The table lists the volume per atom, density and band gap of 12 crystals of space group Cmm2 that contain nitrogen, all calculated with PBEsol in VASP 6.6.1.

| crystal | volume per atom (Å³) | density (g/cm³) | band gap (eV) |
|---|---|---|---|
| In5B3N8 | 11.20 | 6.661 | 0.407 |
| Ti2Cr2CN3 | 8.91 | 5.910 | 0.000 |
| AlGa3Sb2N2 | 18.47 | 5.706 | 0.000 |
| Zn3Al2Ge3N8 | 11.29 | 5.330 | 0.000 |
| Sc5Al2InN8 | 10.73 | 4.888 | 0.903 |
| AlGa3P2N2 | 15.22 | 4.447 | 0.000 |
| Sc5Al3N8 | 10.18 | 4.257 | 0.486 |
| CaMg2CdI2N2 | 24.29 | 4.127 | 1.058 |
| Sc3Al3Ga2N8 | 12.05 | 4.025 | 2.591 |
| YScSi3N4O3 | 11.27 | 3.956 | 2.454 |
| Ca2MgZnI2N2 | 24.20 | 3.873 | 0.633 |
| Ca3CdI2N2 | 27.80 | 3.841 | 0.504 |

Where the band gap is larger, the density tends to be lower. The tendency fails for CaMg2CdI2N2 against Ca3CdI2N2: the band gap of CaMg2CdI2N2 is larger (1.058 eV versus 0.504 eV), and still its density is higher (4.127 g/cm³ versus 3.841 g/cm³). On average, the band gap is 1.609 eV for the 4 crystals that contain scandium and 0.325 eV for the others.